## Density, band gap and volume per atom of crystals that contain arsenic

Below are density, band gap and volume per atom for 20 crystals that contain arsenic. They come from calculations with r2SCAN, carried out in VASP. The mean atomic masses were worked out from the formulas alone.

```
crystal            density (g/cm³)  band gap (eV)  volume per atom (Å³)  mean atomic mass (u)
Rb2KAsCl5F (I4mm)              2.7            3.8                29.349                    48
Al5SbAs2P2 (Imm2)              3.4            1.2                23.070                    47
Al4SbAs2P (R3m)                3.6            0.7                23.800                    51
Mg3SbAs (C2/m)                 3.8            0.9                23.746                    54
Al6Sb3As2P (P3m1)              3.8            0.8                25.669                    59
Al2BAs3 (Imm2)                 4.1            1.1                19.612                    48
BaSn2AsP (P4mm)                4.6            0.0                34.332                    96
BaZn2AsP (P4mm)                4.8            0.2                25.874                    75
In3AsP2 (P3m1)                 5.0            0.6                26.621                    80
AlGaInSb2As (Pm)               5.1            0.2                28.847                    88
AlGa7Sb4As4 (Pm)               5.2            0.0                25.804                    81
TaBe2SbAs4 (Pmm2)              5.8            0.0                22.275                    78
Ga5BAs2N4 (P3m1)               5.8            0.0                13.488                    47
Ga5InAs2N4 (P3m1)              6.0            0.0                15.552                    56
ZnCdSnPbAs4 (I-4)              6.1            0.0                27.555                   100
CoNiAsP (Pmm2)                 7.2            0.0                12.882                    56
Pd3PtAs8 (R-3)                 8.5            0.0                18.204                    93
MoAs (NiAs type)               8.8            0.0                16.209                    85
TaNbAs2 (Pm)                   8.8            0.0                20.026                   106
NiPt3As8 (R-3)                 9.8            0.0                17.573                   104
```

Broadly, a larger band gap comes with a lower density in this table, although the pattern is not strict. Al2BAs3 and Al4SbAs2P go against this tendency. Al2BAs3 has the larger band gap (1.1 eV against 0.7 eV), yet its density is higher (4.1 g/cm³ against 3.6 g/cm³).